This entry collects the density and volume per atom of 13 crystals that contain lutetium. The values are results of PW91 calculations performed with GPAW. The mean atomic mass is not a result of the calculations. It follows directly from the chemical formula.

| crystal | structure | density (g/cm³) | mean atomic mass (u) | volume per atom (Å³) |
|---|---|---|---|---|
| RbLuSe2 | R-3m | 5.8 | 105 | 29.92 |
| LuPtSb | half-Heusler | 11.7 | 164 | 23.31 |
| Lu2Ga8Pd | P4/mmm | 8.3 | 92 | 18.54 |
| LuAl3 | Cu3Au type | 5.8 | 64 | 18.43 |
| Lu2Ga8Cu | P4/mmm | 8.0 | 88 | 18.29 |
| Lu2Ga8Fe | P4/mmm | 8.2 | 88 | 17.64 |
| Lu2Ga8Co | P4/mmm | 8.3 | 88 | 17.64 |
| LaLuF6 | P2/m | 5.5 | 53 | 16.19 |
| LaLuO3 | P3m1 | 8.1 | 72 | 14.87 |
| LuAu2B2C | I4/mmm | 12.0 | 100 | 13.91 |
| LuYO3 | P3m1 | 7.8 | 62 | 13.31 |
| Lu2ScAlO6 | P4/mmm | 7.6 | 52 | 11.34 |
| LuNi2B2C | I4/mmm | 8.5 | 54 | 10.59 |

A tendency is apparent: the mean atomic mass is mostly higher in those crystals where the volume per atom is larger. Compare LuAl3 and LuAu2B2C: the volume per atom is larger for LuAl3 (18.43 Å³ against 13.91 Å³), whereas the mean atomic mass of LuAl3 is lower (64 u against 100 u). This does not follow the tendency. The largest volume per atom in the table belongs to RbLuSe2 (29.92 Å³). The smallest is that of LuNi2B2C (10.59 Å³). A mean volume per atom of 13.17 Å³ is found for the 3 crystals that contain oxygen, and one of 18.45 Å³ for all other crystals in the table.